## Point defects in crystals that contain hydrogen: change in volume per atom and distance to the site's neighbours

This table holds calculated values of the change in volume per atom and distance to the site's neighbours for 11 point defects in crystals that contain hydrogen. The calculations were done in UPET at the PET-OMat-S level.

```
crystal    crystal structure                                                             defect  change in volume (%)  mean distance to neighbours (Å)
Li2H2SeO5               P2_1                                                             25% Hg                 6.360                             2.64
TiHClO                  Pmm2                                                           12.5% Te                 4.127                             2.52
NaH                   I4/mmm  Sr-doped, +1% biaxial strain in the (001) plane, cell of 32 atoms                 2.881                             2.46
LiHS                  Pmc2_1                                                             25% Mn                −3.248                             2.41
Zr4H7O                 P-43m                                         Sc-doped, cell of 24 atoms                −0.352                             2.11
TiFeH2                  Cmmm                                                           12.5% Al                 2.576                             2.06
HfTiH4                  R-3m                                                           14.3% Zr                 0.456                             2.04
HfH2                  I4/mmm                                          W-doped, cell of 48 atoms                −1.114                             1.95
InH2F                 P4/mmm                                         Hg-doped, cell of 32 atoms                 0.202                             1.84
ZrTiH2                  Pmmm                                         Mn-doped, cell of 32 atoms                −0.940                             1.81
AgHF2                   R-3m                                          O-doped, cell of 32 atoms                −1.758                             1.01
```

Among these crystals, Li2H2SeO5 with 25% Hg has the largest change in volume per atom, at 6.360 %, and LiHS with 25% Mn the smallest change in volume per atom, at −3.248 %. Crystals with a larger distance to the site's neighbours mostly have a larger change in volume per atom as well, although this is a tendency rather than a strict rule. Not every pair follows this. Although LiHS with 25% Mn has a larger distance to the site's neighbours than Hg-doped InH2F (2.41 Å against 1.84 Å), its change in volume per atom is smaller (−3.248 % against 0.202 %). For the 3 crystals that contain oxygen, the mean change in volume per atom comes to 3.378 %. The remaining crystals average −0.118 %.